**Calculated quasiparticle mass enhancement and Sommerfeld coefficient for crystals of space group P6_3/mmc**

For 7 crystals of space group P6_3/mmc we have calculated the quasiparticle mass enhancement and Sommerfeld coefficient with PBEsol+DMFT, and the runs were done in w2dynamics 1.1.5 on the bands of Quantum ESPRESSO 7.5. The results are tabulated below. These runs used structures relaxed previously with r2SCAN+D3(BJ). The DMFT results are for the paramagnetic state at 600 K. The mean atomic mass is not a calculated result. It follows directly from the formula.

```
crystal  mass enhancement  Sommerfeld coefficient γ (mJ/(K²·mol of atoms))  mean atomic mass (u)
VTe2                1.818                                             7.03                   102
VSe2                1.621                                             4.99                    70
VS2                 1.499                                             3.96                    38
NbSe2               1.197                                             2.78                    84
TiTe2               1.126                                             0.83                   101
TiSe2               1.085                                             0.49                    69
TiS2                1.055                                             0.26                    37
```

Sommerfeld coefficient and quasiparticle mass enhancement put the crystals in one and the same order. Averaged over the 3 crystals that contain vanadium, the Sommerfeld coefficient is 5.33 mJ/(K²·mol of atoms). For the remainder the average is 1.09 mJ/(K²·mol of atoms). VS2 3.96 mJ/(K²·mol of atoms), VSe2 4.99 mJ/(K²·mol of atoms), VTe2 7.03 mJ/(K²·mol of atoms): here one element moves down its group whilst the others stay fixed, and each step brings a rise in Sommerfeld coefficient.